Mean nearest-neighbour distance and density for a set of crystals of space group Pmm2

This table gives the mean nearest-neighbour distance and density of 8 crystals of space group Pmm2, as obtained from PBE calculations carried out in VASP 6.6.1. The mean atomic mass is given for reference. It depends only on the formula and was not computed.

| crystal | mean nearest-neighbour distance (Å) | mean atomic mass (u) | density (g/cm³) |
|---|---|---|---|
| Ba2NbAlO6 | 2.136 | 49 | 6.202 |
| CrW3O12 | 1.788 | 50 | 5.902 |
| Ba2ZrTiS6 | 2.604 | 61 | 4.122 |
| TaNb5N6 | 2.231 | 61 | 9.231 |
| TaNbN2 | 2.228 | 75 | 11.454 |
| Zn3In | 2.765 | 78 | 6.797 |
| CuAg11Sn4 | 2.952 | 108 | 9.399 |
| CsInTeSe | 2.923 | 114 | 4.208 |

The largest mean nearest-neighbour distance in the table belongs to CuAg11Sn4, with 2.952 Å, and the smallest mean nearest-neighbour distance to CrW3O12, with 1.788 Å. In most cases, a higher mean atomic mass goes together with a larger mean nearest-neighbour distance. The trend does not hold for TaNbN2 and Ba2ZrTiS6. Although TaNbN2 has the higher mean atomic mass of the two (75 u against 61 u), its mean nearest-neighbour distance is smaller than that of Ba2ZrTiS6 (2.228 Å against 2.604 Å).